We list 8 films that contain sulfur in the table below. Each row shows the minimum direct gap and electron affinity of one crystal. These values were computed with PBE in GPAW. The crystal structures had been relaxed beforehand with a different method, LDA.

```
crystal	crystal structure	film	minimum direct gap (eV)	electron affinity (eV)
Fe3Se2S4(001)	–	8 Å, Se at the surface	0.413	3.95
PbS(001)	rock salt	14.6 Å	0.672	3.31
ScIn3Te2S2(100)	–	8 Å, S at the surface	1.037	4.71
ZrSnS4(110)	Imma	5.1 Å	1.054	4.97
CdHgSeS(11-20)	R3m	8.4 Å	1.131	4.42
Cd2SeS(100)	Pmn2_1	8.3 Å	1.800	4.10
Mg2CdHg2Te3S2(010)	Cm	4.4 Å	2.276	3.36
FeS2(001)	–	8 Å, S at the surface	0.647	3.99
```

Knowing the minimum direct gap of a crystal here says little about its electron affinity.